Using VASP and the PW91 method, we computed the band gaps for 8 crystals of space group P2_1/c, and the table gathers them in one place. Before these calculations, each structure was relaxed with another method, PBEsol. The mean atomic mass was not computed in the calculations but derived from the formula.

<table>
<tr><th>crystal</th><th>mean atomic mass (u)</th><th>band gap (eV)</th></tr>
<tr><td>YScAl2O6</td><td>28.38</td><td>3.375</td></tr>
<tr><td>ScAl2BiO6</td><td>40.39</td><td>1.834</td></tr>
<tr><td>SiGeO4</td><td>27.45</td><td>3.064</td></tr>
<tr><td>ZrSe2</td><td>83.06</td><td>0.191</td></tr>
<tr><td>LaScAl2O6</td><td>33.38</td><td>3.589</td></tr>
<tr><td>GeSnO4</td><td>42.56</td><td>1.156</td></tr>
<tr><td>ScAl2InO6</td><td>30.97</td><td>2.671</td></tr>
<tr><td>LuScAl2O6</td><td>36.99</td><td>3.261</td></tr>
</table>

Crystals with a higher mean atomic mass tend to have a smaller band gap. One exception is LaScAl2O6. Its mean atomic mass of 33.38 u is higher than the 27.45 u of SiGeO4, but its band gap, at 3.589 eV, is larger than that of SiGeO4, at 3.064 eV. The band gap ranges from 0.191 eV for ZrSe2 up to 3.589 eV for LaScAl2O6.